Band gap and effective electron mass of crystals of space group Pm

This memo covers 7 crystals of space group Pm. Their band gap and effective electron mass come from LDA calculations run in SIESTA and are given in the table that follows. The structures used here were first relaxed with PBEsol. The tabulated values were then calculated on those fixed structures.

| crystal | band gap (eV) | electron mass (mₑ) |
|---|---|---|
| Ga6SbAsP4 | 0.4 | 0.070 |
| MgHgSe2 | 0.5 | 0.070 |
| Al2In2SbAsP2 | 0.4 | 0.082 |
| YSc4InN6 | 0.4 | 0.236 |
| Si2PbN4 | 0.9 | 0.368 |
| HfSi2Ge3N8 | 2.3 | 0.370 |
| Sc4GaInN6 | 0.9 | 0.434 |

Sorting by effective electron mass and by band gap gives broadly similar orders, since crystals with a larger effective electron mass tend to have a larger band gap. When YSc4InN6 and MgHgSe2 are compared, the tendency is reversed: YSc4InN6 has the larger effective electron mass, 0.236 mₑ against 0.070 mₑ, yet its band gap is smaller, 0.4 eV against 0.5 eV. Averaged over the 4 crystals that contain nitrogen, the effective electron mass is 0.352 mₑ, compared with 0.074 mₑ for the remaining crystals. Although the effective electron mass of Si2PbN4 (0.368 mₑ) almost matches that of HfSi2Ge3N8 (0.370 mₑ), the band gap does not: 0.9 eV against 2.3 eV.

With LDA, calculated band gaps are usually lower than those measured. Keep in mind that these calculations say nothing about whether every crystal listed can actually be made. Some are known only on paper.